## Data set: films with (11-20) faces and their surface energy and mean nearest-neighbour distance

The table lists 11 films with (11-20) faces together with their surface energy and mean nearest-neighbour distance. All values were calculated with PET-OMat-S in UPET 0.3.1.

```
crystal            crystal structure   film  surface energy (J/m²)  mean nearest-neighbour distance (Å)
Ni2Cu(11-20)               CdI2 type  3.8 Å                    2.2                                2.382
Li2ICl(11-20)                   R-3m  4.0 Å                    0.1                                2.404
Zn3Cd2TeS4(11-20)                R3m  6.1 Å                    0.2                                2.392
SiGePbC(11-20)                   R3m  5.7 Å                    0.9                                2.083
Al6CoCu2Ag(11-20)               P3m1  8.3 Å                    1.1                                2.448
Na6SiTe(11-20)                 P-6m2  5.3 Å                    0.2                                3.006
CoPd(11-20)                     R-3m  6.7 Å                    1.7                                2.505
Mg2AsI(11-20)                    R3m  8.9 Å                    0.2                                2.614
GaBP2(11-20)                    P3m1  3.5 Å                    0.4                                1.976
Y(11-20)                         hcp  7.2 Å                    0.9                                3.437
ScTlS2(11-20)               P6_3/mmc  5.6 Å                    0.5                                2.610
```

The highest surface energy in the table belongs to Ni2Cu(11-20), at 2.2 J/m². The lowest belongs to Li2ICl(11-20), at 0.1 J/m². Now we compare the surface energy with the mean nearest-neighbour distance. In this table, no clear relation between them can be seen.